**Band gap and elastic constant C11 for a set of crystals of three elements**

For 6 crystals of three elements, the table gives the band gap and elastic constant C11 as calculated with vdW-DF-C09 in SIESTA. The mean atomic mass comes from the formula alone, not from the calculations.

| crystal | structure | band gap (eV) | mean atomic mass (u) | C11 (GPa) |
|---|---|---|---|---|
| InBN2 | P3m1 | 0.71 | 38.41 | 125.12 |
| LiGaGe | half-Heusler | 0.00 | 49.76 | 92.53 |
| Sr3SiO | Pm-3m | 0.00 | 61.39 | 117.84 |
| ReSnS4 | P-6m2 | 0.00 | 72.19 | 156.28 |
| InCu2Ag | F-43m | 0.00 | 87.45 | 134.06 |
| In2SbN | P-4m2 | 0.00 | 91.35 | 34.05 |

In this table, the elastic constant C11 and the band gap show no clear relation. Highest value of elastic constant C11: ReSnS4, 156.28 GPa. Lowest value: In2SbN, 34.05 GPa.